**Calculated substitution energy, change in volume per atom and distance to the site's neighbours for point defects in crystals that contain sulfur**

In this example, VASP 6.6.1 and optPBE-vdW were used to calculate the substitution energy, change in volume per atom and distance to the site's neighbours for 6 point defects in crystals that contain sulfur, and the results are collected in the table below.

```
crystal	crystal structure	defect	substitution energy (eV)	change in volume (%)	mean distance to neighbours (Å)
SiS2	CdI2 type	Fe-doped, cell of 27 atoms	0.543	-0.6	2.3170
GeS2	P4_2/nmc	Se-doped, cell of 24 atoms	0.357	1.1	2.3993
CuIrGeS4	Imma	Al-doped, cell of 28 atoms	-1.638	-0.3	2.4192
MgCu2SiS4	Pmn2_1	Sb-doped, cell of 32 atoms	2.360	3.6	2.5542
Hf2PtS6	P-3m1	I-doped, cell of 36 atoms	1.034	2.1	2.9615
Sn2Sb2Te4S	P-3m1	Br-doped, cell of 36 atoms	-0.474	0.6	3.2721
```

Among these crystals, Sb-doped MgCu2SiS4 has the largest change in volume per atom (3.6 %). The smallest value, -0.6 %, is found for Fe-doped SiS2. One trend stands out: when the substitution energy is higher, the change in volume per atom is in most cases larger too. Looking closely, Fe-doped SiS2 and Br-doped Sn2Sb2Te4S do not fit the pattern. The substitution energy is 0.543 eV for Fe-doped SiS2 and -0.474 eV for Br-doped Sn2Sb2Te4S, while the change in volume per atom is -0.6 % for Fe-doped SiS2 and 0.6 % for Br-doped Sn2Sb2Te4S, so the change in volume per atom of Fe-doped SiS2 is smaller.

All defects here are neutral. Their energies refer to atoms exchanged with the pure elements.